**Computed defect formation energy and density of states near the Fermi level of point defects in crystals that contain tin**

I ran PBE calculations in VASP 6.6.1 for 9 point defects in crystals that contain tin, and the table collects the resulting defect formation energy and density of states near the Fermi level.

| crystal | crystal structure | defect | defect formation energy (eV) | DOS within 0.4 eV of the Fermi level (states/eV per atom) |
|---|---|---|---|---|
| Mg14HfSn | Amm2 | Mg vacancy (site 5 of 7), cell of 31 atoms | 0.96 | 0.497 |
| Zr4Hf3Sn | Pmm2 | Zr-on-Hf antisite (site 3 of 3), cell of 32 atoms | 0.03 | 1.053 |
| Ge2Sn | P3m1 | Sn vacancy (site 2 of 2), cell of 23 atoms | 2.40 | 0.287 |
| Si3Ge3SnC | R3m | Ge vacancy (site 1 of 3), cell of 31 atoms | 2.76 | 0.188 |
| Si3GeSn2 | P3m1 | Si interstitial, cell of 25 atoms | 2.46 | 0.189 |
| Si2GeSnC2 | P3m1 | Ge vacancy, cell of 23 atoms | 0.35 | 0.179 |
| SiGe4Sn3 | P3m1 | Sn-on-Si antisite, cell of 32 atoms | 0.12 | 0.099 |
| MgTiSnTe4 | – | Sn-on-Mg antisite, sheet, cell of 28 atoms | 0.60 | 0.548 |
| InAg6Sn | Pmm2 | Ag vacancy (site 4 of 4), cell of 31 atoms | 0.56 | 0.315 |

Comparing the defect formation energy with the density of states near the Fermi level across the table, no obvious trend shows up. Among the crystals, 5 contain germanium. Their average defect formation energy is 1.62 eV, against 0.54 eV for the rest of the table.

All defects here are neutral. Their energies refer to atoms exchanged with the pure elements.